Fermi velocity, mean nearest-neighbour distance, density of states near the Fermi level and formation energy for a set of crystals that contain tantalum

Below are calculated Fermi velocity, mean nearest-neighbour distance, density of states near the Fermi level and formation energy for 6 crystals that contain tantalum. The calculations used PBE and ran in CP2K.

```
crystal  structure  mean Fermi velocity (×10⁵ m/s)  mean nearest-neighbour distance (Å)  DOS within 0.2 eV of the Fermi level (states/eV per atom)  formation energy (eV/atom)
ZrTaC2      P4/mmm                            7.50                                 2.28                                                       0.28                     −0.8279
TaW2Mo        P2/m                            7.48                                 2.76                                                       0.38                     −0.0850
TaMo3         R-3m                            7.43                                 2.77                                                       0.46                     −0.0981
TaNbRe2       P2/m                            6.39                                 2.75                                                       0.54                     −0.1802
TiTaSi2       Pmm2                            4.90                                 2.60                                                       0.56                     −0.3733
TiTaW2        P4mm                            4.18                                 2.76                                                       1.17                     −0.0017
```

The formation energy and the mean nearest-neighbour distance tend to rise together. Where the formation energy is higher, the mean nearest-neighbour distance is usually larger too. The tendency does not hold for TiTaW2 and TaMo3. With −0.0017 eV/atom against −0.0981 eV/atom, TiTaW2 has the higher formation energy, but with 2.76 Å against 2.77 Å, its mean nearest-neighbour distance is smaller. TiTaW2 has the highest formation energy in the table, at −0.0017 eV/atom. ZrTaC2 has the lowest, at −0.8279 eV/atom.